### Calculated band gaps of crystals that contain selenium

For 17 crystals that contain selenium, the band gaps were calculated with MGGAC using VASP. The results are collected in the following table. Prior to these calculations, all structures had been relaxed using r2SCAN. The mean atomic mass listed in the table is not a calculated result. It follows directly from the chemical formula.

| crystal | structure | band gap (eV) | mean atomic mass (u) |
|---|---|---|---|
| HgPbTeSe | Pmm2 | 0.49 | 153.59 |
| Hg2Pb2Te3Se | Fmm2 | 0.64 | 159.67 |
| Zn4BeSe5 | I-4 | 3.21 | 66.54 |
| HgPbSe2 | P-4m2 | 0.82 | 141.43 |
| PtSnSe4 | P2/m | 0.00 | 104.95 |
| TlAgSe | Pnma | 1.06 | 130.41 |
| GaAgSe2 | P3m1 | 0.94 | 83.88 |
| Mg2GeSnSe6 | R3 | 1.04 | 71.38 |
| Pd3Se2 | R32 | 0.00 | 95.44 |
| Ge3Se4O2 | P1 | 2.26 | 62.86 |
| Pb3Te2Se | I4/mmm | 0.92 | 159.30 |
| RhPSe | P2_13 | 1.67 | 70.95 |
| Hg2Pb2TeSe3 | Fmm2 | 0.77 | 147.51 |
| Al2Ag2SeS3 | C2 | 2.81 | 55.61 |
| Zn5Se4S | R3m | 2.65 | 67.48 |
| Cd5Se4S | R3m | 1.76 | 91.00 |
| Bi2Se3 | R-3m | 0.00 | 130.97 |

Crystals with a higher mean atomic mass tend to have a smaller band gap. Pb3Te2Se and PtSnSe4 run against this tendency. Pb3Te2Se has the higher mean atomic mass of the two (159.30 u against 104.95 u), yet its band gap is larger (0.92 eV against 0.00 eV). Averaged over the 3 crystals that contain sulfur, the band gap is 2.41 eV. For the others the average is 0.99 eV.